This brief records the maximum zone-centre phonon frequency without LO shift, formation energy, mean nearest-neighbour distance and minimum optical phonon frequency calculated for 14 crystals that contain titanium. All values came from PET-OMat-S calculations run in UPET 0.3.1.

| crystal | structure | max. phonon at Γ, no LO shift (cm⁻¹) | formation energy (eV/atom) | mean nearest-neighbour distance (Å) | min. optical phonon at Γ (cm⁻¹) |
|---|---|---|---|---|---|
| Hf2TiMoC4 | C2/m | 697.15 | -0.73 | 2.2203 | 129 |
| Ti2Mo2Si3Ge | Pm | 413.51 | -0.33 | 2.5725 | 83 |
| Ti2W2Si3Ge | Pm | 407.92 | -0.23 | 2.5848 | 82 |
| Ti3NbSi4Ge4 | C2 | 384.07 | -0.47 | 2.5689 | 98 |
| TiAl8Pt3 | C222 | 391.06 | -0.50 | 2.6395 | -47 |
| Ti3CN | R3m | 630.12 | -1.16 | 2.0933 | 154 |
| Zr3TiN2 | Amm2 | 507.52 | -1.29 | 2.1906 | 151 |
| TiMo6 | C2/m | 259.14 | -0.08 | 2.7110 | 115 |
| TiTa2VSi4 | P2/m | 397.18 | -0.14 | 2.5021 | -35 |
| ZrTi2CrN4 | P2/m | 614.22 | -1.39 | 2.1338 | 70 |
| Ti2Fe4GeC | R-3m | 345.23 | 0.03 | 2.2731 | -270 |
| Ti2MnRh | P4/mmm | 356.58 | -0.63 | 2.6036 | 156 |
| TiAlCoNi | Pmmm | 338.06 | -0.51 | 2.5177 | 137 |
| ZrTi7N8 | C2/m | 616.02 | -1.76 | 2.1115 | 152 |

Across the table, the formation energy ranged from -1.76 eV/atom for ZrTi7N8 to 0.03 eV/atom for Ti2Fe4GeC. In general, the maximum zone-centre phonon frequency without LO shift was lower where the formation energy was higher. TiTa2VSi4 and TiAlCoNi went against this tendency. TiTa2VSi4 had the higher formation energy (-0.14 eV/atom against -0.51 eV/atom), yet its maximum zone-centre phonon frequency without LO shift (397.18 cm⁻¹) was higher than that of TiAlCoNi (338.06 cm⁻¹). In the phonon table, imaginary frequencies were recorded as negative numbers. Where one appeared, the structure was not stable in this form.